# Computed values of minimum direct gap, effective hole mass and effective electron mass for crystals that contain scandium

For 10 crystals that contain scandium, the minimum direct gap, effective hole mass and effective electron mass were calculated with AM05 using SIESTA. The results are collected in the following table. The crystal structures were relaxed beforehand with PBE. Unlike the other columns, the mean atomic mass is not obtained from the calculations but from the composition.

```
crystal     structure  mean atomic mass (u)  minimum direct gap (eV)  hole mass (mₑ)  electron mass (mₑ)
LaScAl2O6         R32                 33.38                     3.82             1.0               2.125
LaScAl2O6       I-42m                 33.38                     3.06             1.0               1.317
LaScTiSnO6      F-43m                 44.64                     2.49             0.9               0.900
Y2Sc3AlN6        P3m1                 35.31                     1.70             0.5               0.868
Sc3Al2BN6        P3m1                 23.64                     2.67             1.8               0.733
ScAlInN3         P3m1                 38.13                     1.49             0.6               0.456
YSc2InN4         Pmm2                 43.71                     0.89             0.4               0.348
Sc3AlGa2N6         Cm                 32.11                     2.45             0.8               0.325
Sc3AlIn2N6       P3m1                 39.63                     1.61             0.9               0.255
Sc6InN7          Immm                 34.47                     0.43             0.4               0.252
```

A larger effective electron mass generally goes together with a larger minimum direct gap in this table. The tendency does not hold for ScAlInN3 and Sc3AlGa2N6. Although the effective electron mass of ScAlInN3 is larger (0.456 mₑ, compared with 0.325 mₑ), its minimum direct gap of 1.49 eV is smaller than the 2.45 eV of Sc3AlGa2N6.